## Calculated mean nearest-neighbour distance and density for crystals that contain ruthenium

This entry collects mean nearest-neighbour distance and density for 11 crystals that contain ruthenium. None of the values is measured: I calculated all of them in UPET 0.3.1 with PET-OMat-S.

| crystal | structure | mean nearest-neighbour distance (Å) | density (g/cm³) |
|---|---|---|---|
| Al4NiRu | I4/mmm | 2.513 | 4.577 |
| Ni2RuSi6 | Immm | 2.368 | 5.132 |
| Al2Ru3 | P-6m2 | 2.431 | 7.557 |
| Al4RuOs | Pmc2_1 | 2.592 | 7.787 |
| Ru2SiSn | P-6m2 | 2.593 | 8.101 |
| La2AlRu3 | R-3m | 2.779 | 8.738 |
| YRu2ReSi2 | Cmmm | 2.568 | 9.014 |
| RuMo3 | P2_1/m | 2.699 | 10.446 |
| NiRu | R-3m | 2.588 | 10.645 |
| RhRu5 | P-3m1 | 2.646 | 12.185 |
| RhRu5 | P-6m2 | 2.646 | 12.186 |

Of the crystals listed, La2AlRu3 has the largest mean nearest-neighbour distance, 2.779 Å, and Ni2RuSi6 the smallest, 2.368 Å. A larger mean nearest-neighbour distance mostly goes with a higher density in this table. The tendency does not hold for La2AlRu3 and NiRu: with 2.779 Å the mean nearest-neighbour distance of La2AlRu3 is larger than the 2.588 Å of NiRu, while the density of La2AlRu3, 8.738 g/cm³, is lower than that of NiRu, 10.645 g/cm³.